### Films with (001) faces: calculated work function and density of states near the Fermi level

We compute the work function and density of states near the Fermi level of 17 films with (001) faces with rev-vdW-DF2, using VASP 6.6.1, and collect the results in the table below. The crystal structures come from a prior relaxation with PBEsol.

| crystal | crystal structure | film | work function (eV) | DOS within 0.2 eV of the Fermi level (states/eV per atom) |
|---|---|---|---|---|
| HfC(001) | rock salt | 11.5 Å | 4.44 | 0.1 |
| AgF(001) | rock salt | 7.3 Å | 5.61 | 0.2 |
| HfTa2C3(001) | I4/mmm | 13.5 Å | 3.88 | 0.3 |
| Al12Mo(001) | Im-3 | 11.3 Å | 4.20 | 0.5 |
| PtSn4(001) | Ccce | 12.8 Å | 4.43 | 0.5 |
| TaW2(001) | Fmmm | 13.5 Å | 5.01 | 0.6 |
| TaWMo(001) | – | 14 Å, Mo at the surface | 4.70 | 0.6 |
| TaReW(001) | – | 14 Å, Re at the surface | 4.90 | 0.6 |
| MnB(001) | Pnma | 8.1 Å | 5.06 | 0.7 |
| Th2SnSb(001) | – | 13 Å, Sn at the surface | 4.11 | 0.7 |
| TaNbW(001) | – | 14 Å, Nb at the surface | 4.88 | 0.7 |
| CrB(001) | Cmcm | 4.3 Å | 4.93 | 0.8 |
| Th2SbAs(001) | – | 13 Å, As at the surface | 3.38 | 0.8 |
| Co2Cu(001) | P2/m | 6.1 Å | 5.13 | 1.0 |
| Hf2Au(001) | I4/mmm | 17.3 Å | 4.22 | 1.1 |
| Co(001) | fcc | 15.6 Å | 4.95 | 1.2 |
| TiSi(001) | Pnma | 5.0 Å | 4.52 | 1.3 |

The work function and the density of states near the Fermi level show no clear relation in this table. With 1.3 states/eV per atom, TiSi(001) reaches the highest density of states near the Fermi level of the set. HfC(001) marks the other end with 0.1 states/eV per atom. The density of states near the Fermi level separates HfC(001) (0.1 states/eV per atom) from TiSi(001) (1.3 states/eV per atom), even though their work function nearly matches (4.44 eV and 4.52 eV).